We report calculated lattice parameter a, minimum direct gap and static permittivity for 10 crystals of space group P4/nmm. Calculations used r2SCAN in the unnamed plane-wave code.

```
crystal  a (Å)  minimum direct gap (eV)  static relative permittivity
BaIF     4.671                    4.529                           9.2
NaLiTe   4.522                    3.029                          10.0
KMgP     4.446                    2.351                          10.2
SrCuTeF  4.240                    1.846                          12.4
LaClO    4.119                    4.570                          15.2
NaMgAs   4.395                    1.698                          15.9
YClO     3.889                    5.608                          16.2
ThSO     3.977                    1.526                          24.7
BaZrN2   4.170                    1.470                          30.1
PbClF    4.108                    3.902                          44.9
```

The static permittivity ranges from 9.2 for BaIF to 44.9 for PbClF. In most cases the lattice parameter a is smaller where the static permittivity is higher. Compared with YClO, BaZrN2 has a higher static permittivity (30.1 against 16.2), while its lattice parameter a is larger (4.170 Å against 3.889 Å).